### Calculated density and volume per atom for crystals of space group Cmmm

Using the unnamed code and PBE, I worked out the density and volume per atom of 20 crystals of space group Cmmm. The results are gathered in the table. I include the mean atomic mass for reference. It depends only on the formula.

| crystal | mean atomic mass (u) | density (g/cm³) | volume per atom (Å³) |
|---|---|---|---|
| B5N | 11 | 1.7 | 11.07 |
| CsBe6C3 | 22 | 2.2 | 17.21 |
| ScAl3 | 31 | 2.9 | 18.05 |
| Mg3ZnS4 | 33 | 3.1 | 17.60 |
| Si6Ge | 34 | 3.5 | 16.45 |
| YGaF4 | 39 | 3.3 | 19.79 |
| Nb2Si2O | 52 | 6.1 | 14.09 |
| AlCu3 | 54 | 7.2 | 12.62 |
| NaRh | 63 | 6.3 | 16.63 |
| K4TeBr2 | 63 | 2.3 | 45.61 |
| Na3TiPb | 65 | 2.9 | 36.91 |
| Sc2As3Se3 | 69 | 4.3 | 26.89 |
| ScAs6 | 71 | 5.6 | 21.11 |
| MgCdSe | 72 | 4.1 | 29.33 |
| ZnSe7 | 77 | 5.8 | 22.00 |
| Hf3AlN4 | 77 | 11.6 | 11.06 |
| Ge3Te2S | 84 | 4.5 | 30.73 |
| SbSeBr3 | 88 | 3.6 | 40.32 |
| TaN | 97 | 13.8 | 11.71 |
| GaOs4 | 166 | 16.7 | 16.51 |

I see a general tendency for the density to be higher when the mean atomic mass is higher. It is a tendency, not a law. The rule does not hold for SbSeBr3 compared with AlCu3. Its mean atomic mass is higher (88 u versus 54 u), but its density is lower (3.6 g/cm³ versus 7.2 g/cm³). It may seem surprising that SbSeBr3, with its heavier atoms, is the less dense of the two. The explanation is the space each atom occupies, 40.32 Å³ for SbSeBr3 against 12.62 Å³ for AlCu3. Because density is mean atomic mass over volume per atom, the larger volume outweighs the heavier mass. MgCdSe and Nb2Si2O also go against the trend. With 72 u, the mean atomic mass of MgCdSe is higher than the 52 u of Nb2Si2O, but its density is lower, at 4.1 g/cm³ compared with 6.1 g/cm³. I find the comparison between MgCdSe and Nb2Si2O instructive. MgCdSe has the heavier atoms, but each takes up 29.33 Å³, against 14.09 Å³ in Nb2Si2O. Since density is the mean atomic mass divided by the volume per atom, that larger volume is what makes MgCdSe the less dense crystal. The densities range from 1.7 g/cm³ for B5N up to 16.7 g/cm³ for GaOs4.